## Minimum direct gap and ionisation energy of single layers that contain bromine

This entry lists 6 single layers that contain bromine together with their minimum direct gap and ionisation energy, which I obtained from PBE calculations in Quantum ESPRESSO. I used structures relaxed with PBEsol as input for these calculations.

| crystal | minimum direct gap (eV) | ionisation energy (eV) |
|---|---|---|
| CaZnBr4 | 3.477 | 7.3 |
| ZnCdBr4 | 3.469 | 7.0 |
| ZnHgBr4 | 2.106 | 6.7 |
| Mg2SnBr6 | 3.247 | 6.2 |
| GeIBr | 2.747 | 5.9 |
| NiRuBr6 | 0.326 | 5.8 |

The minimum direct gap ranges from 0.326 eV for NiRuBr6 to 3.477 eV for CaZnBr4. Where the ionisation energy is higher, the minimum direct gap tends to be larger too, with some exceptions. An exception I find is ZnHgBr4, whose ionisation energy (6.7 eV) is higher than that of Mg2SnBr6 (6.2 eV) while its minimum direct gap (2.106 eV) is smaller than that of Mg2SnBr6 (3.247 eV).